# Band gap and effective electron mass of crystals that contain boron

The band gap and effective electron mass in this table were calculated for 8 crystals that contain boron with r2SCAN. The calculations were run in Quantum ESPRESSO. Structural relaxation had been done earlier, with PBE. The mean atomic mass is not a result of the calculations but follows directly from the formula.

```
crystal     structure  band gap (eV)  electron mass (mₑ)  mean atomic mass (u)
LaScB2O6          R-3           5.28               1.740                  30.1
ScAl2BP4         P3m1           0.99               0.220                  29.2
YScB2O6           R-3           5.18               1.737                  25.1
Na7AgB4O10         P1           3.17               0.555                  21.5
ScAl2BN4         P3m1           2.74               0.832                  20.7
KNa7B4O10          P1           4.21               0.516                  18.3
B5P3N2           Imm2           0.77               0.333                  17.5
B2PN             P3m1           0.69               0.408                  16.7
```

The band gap and the effective electron mass tend to rise together: a larger band gap usually comes with a larger effective electron mass. ScAl2BP4 goes against this trend. Its band gap is larger than that of B2PN, 0.99 eV against 0.69 eV. Yet its effective electron mass is smaller, 0.220 mₑ against 0.408 mₑ. Likewise, KNa7B4O10 has a larger band gap than ScAl2BN4 (4.21 eV and 2.74 eV), and yet the effective electron mass of KNa7B4O10, 0.516 mₑ, is smaller than that of ScAl2BN4, 0.832 mₑ. At 1.740 mₑ, the effective electron mass of LaScB2O6 is the largest listed here. The smallest value, 0.220 mₑ, is that of ScAl2BP4. The 3 crystals that contain phosphorus have a mean effective electron mass of 0.320 mₑ, and the others one of 1.076 mₑ.